## Density of states near the Fermi level, volume per atom and band gap, computed for crystals that contain silicon

Below you'll find the density of states near the Fermi level, volume per atom and band gap of 15 crystals that contain silicon. Everything was calculated in Quantum ESPRESSO at the PBE+D3(BJ) level. The mean atomic mass follows directly from the chemical formula, so no calculation was needed for it.

```
crystal,structure,mean atomic mass (u),DOS within 0.2 eV of the Fermi level (states/eV per atom),volume per atom (Å³),band gap (eV)
SiC,WC type,20.0,0.3,8.837,0.00
MgSiN2,P-6m2,20.1,0.6,12.863,0.00
Si5C3,R3m,22.1,0.3,11.281,0.00
SiS2,P6_3/mmc,30.7,0.1,17.490,0.00
Si5Ge2C3,I-4m2,32.2,0.2,13.727,0.00
CaSi,Cmcm,34.1,0.4,22.755,0.00
CdCu2SiO4,P-3m1,41.4,0.4,11.726,0.00
CdSiN2,P-6m2,42.1,0.5,14.319,0.00
HgSiF6,P4/mmm,42.8,0.1,18.942,0.00
CaSi2Ge2,P-3m1,48.3,0.3,20.595,0.00
SrSi,Cmcm,57.9,0.4,26.637,0.00
ZnSiPbS4,R3m,61.3,0.3,22.120,0.00
BaSi,Cmcm,82.7,0.3,30.269,0.00
SiTe2,CdI2 type,94.4,0.5,26.297,0.00
SiPbAs2,P3m1,96.3,0.1,28.305,0.00
```

The largest volume per atom in the table belongs to BaSi, at 30.269 Å³, and the smallest to SiC, at 8.837 Å³. Roughly speaking, crystals with a larger volume per atom tend to have a higher mean atomic mass too. It doesn't hold for SiS2 compared with CdCu2SiO4. Its volume per atom is larger (17.490 Å³ against 11.726 Å³), yet its mean atomic mass, at 30.7 u, is lower than that of CdCu2SiO4, at 41.4 u. Averaged over the 3 crystals that contain carbon, volume per atom comes to 11.282 Å³. For all the others it's 21.026 Å³. The volume per atom of SrSi is 26.637 Å³, that of SiTe2 is 26.297 Å³, so hardly any difference. Their mean atomic mass, though, is 57.9 u versus 94.4 u. Volume per atom increases step by step as one element moves down its group: CaSi 22.755 Å³, SrSi 26.637 Å³, BaSi 30.269 Å³.

One thing to remember about PBE+D3(BJ): its band gaps are usually on the small side compared with measurements.